Results for crystals that contain gallium: effective hole mass and minimum direct gap

Listed below are the effective hole mass and minimum direct gap of 9 crystals that contain gallium, as calculated with WC in SIESTA. For the geometry, we used structures that had already been relaxed with r2SCAN. Keep in mind that the mean atomic mass comes from the chemical formula, not from the calculations.

\begin{tabular}{lrrrr}
\hline
crystal & structure & hole mass (mₑ) & mean atomic mass (u) & minimum direct gap (eV) \\
\hline
Al3Ga3AsP5 & P3m1 & 0.3 & 43 & 1.4 \\
Y2AlGa3N6 & Cm & 1.3 & 42 & 1.8 \\
Al2Ga3InAs6 & Cm & 0.1 & 69 & 0.5 \\
Ga5As3P2 & Imm2 & 0.1 & 64 & 1.0 \\
Al2Ga3InP6 & Cm & 0.3 & 47 & 1.3 \\
Al3GaB2N6 & P3m1 & 0.8 & 21 & 3.7 \\
Ga3AlN4 & Cm & 0.5 & 37 & 2.5 \\
YGa3N4 & Cm & 1.7 & 44 & 1.7 \\
Ga3InN4 & Cm & 0.3 & 48 & 1.0 \\
\hline
\end{tabular}

The minimum direct gap is largest for Al3GaB2N6 (3.7 eV) and smallest for Al2Ga3InAs6 (0.5 eV). On the whole, a higher mean atomic mass tends to come with a smaller minimum direct gap. An exception: YGa3N4 has a mean atomic mass of 44 u and Al3Ga3AsP5 one of 43 u, so the mean atomic mass of YGa3N4 is higher. Even so, the minimum direct gap of YGa3N4 (1.7 eV) is larger than that of Al3Ga3AsP5 (1.4 eV).